Calculations with PBE in CP2K 2026.2 provide the formation energies of the 14 crystals that contain hafnium shown in the table below. The column of mean atomic mass is obtained from the formula of each crystal rather than from the calculations.

| crystal | structure | formation energy (eV/atom) | mean atomic mass (u) |
|---|---|---|---|
| ZrHf | CsCl type | 0.136 | 135 |
| Zr4Hf3In | Pmm2 | −0.059 | 127 |
| ScHf2Nb | Pmm2 | 0.088 | 124 |
| Hf5Ti5Nb2 | Pm | 0.026 | 110 |
| HfTaN2 | P4/nmm | −1.393 | 97 |
| Hf2Ta5C7 | I4/mmm | −0.843 | 96 |
| ZrHfN | Pmn2_1 | −1.349 | 95 |
| HfPbO3 | Cmcm | −2.619 | 87 |
| Hf2TiN2 | P2/m | −1.591 | 87 |
| Hf3NbN4 | C2/m | −1.690 | 86 |
| ZrHf2C2N | P-3m1 | −1.378 | 81 |
| BaSrHf6O12 | R3m | −2.850 | 74 |
| HfVS4 | R-3m | −0.913 | 60 |
| HfNbO4 | C2/m | −2.974 | 56 |

ZrHf stands at the upper end of the range, with a formation energy of 0.136 eV/atom, and HfNbO4 at the lower end, with −2.974 eV/atom. In general, the mean atomic mass increases with the formation energy, although the correspondence is not strict. One departure concerns HfVS4 and HfPbO3. With a formation energy of −0.913 eV/atom, HfVS4 exceeds HfPbO3 (−2.619 eV/atom), while its mean atomic mass, at 60 u, is lower than that of HfPbO3, at 87 u.